### Table of effective electron mass, density and mean nearest-neighbour distance for crystals that contain germanium

Calculations with PBE in VASP gave the effective electron mass, density and mean nearest-neighbour distance of 9 crystals that contain germanium, which are collected in this table.

| crystal | structure | electron mass (mₑ) | density (g/cm³) | mean nearest-neighbour distance (Å) |
|---|---|---|---|---|
| ZnCdGeO4 | Pmma | 0.159 | 6.09 | 1.98 |
| HfGe3O8 | P2/m | 0.255 | 6.92 | 1.94 |
| HfGe5N8 | I-4 | 0.212 | 6.30 | 1.87 |
| ZrSiGe2O6 | Amm2 | 0.494 | 4.54 | 1.82 |
| SiGe2SnO8 | Cmm2 | 0.233 | 5.82 | 1.87 |
| SiGe3O8 | P2 | 0.247 | 5.68 | 1.84 |
| Li4SiGeSe6 | Cm | 0.677 | 3.47 | 2.39 |
| Mg2ZnGeO4 | P4mm | 0.420 | 4.35 | 2.10 |
| SiGeO4 | P2/c | 0.308 | 5.25 | 1.80 |

The highest density in the table, 6.92 g/cm³, was found for HfGe3O8. The lowest, 3.47 g/cm³, was found for Li4SiGeSe6. Where the effective electron mass was larger, the density was usually lower. One counterexample was HfGe3O8, whose effective electron mass of 0.255 mₑ was larger than that of ZnCdGeO4, at 0.159 mₑ. Its density, 6.92 g/cm³, was nevertheless higher than the 6.09 g/cm³ found for ZnCdGeO4. Of the crystals in the table, 5 contain silicon. Their density averaged 4.95 g/cm³, whereas the others averaged 5.92 g/cm³.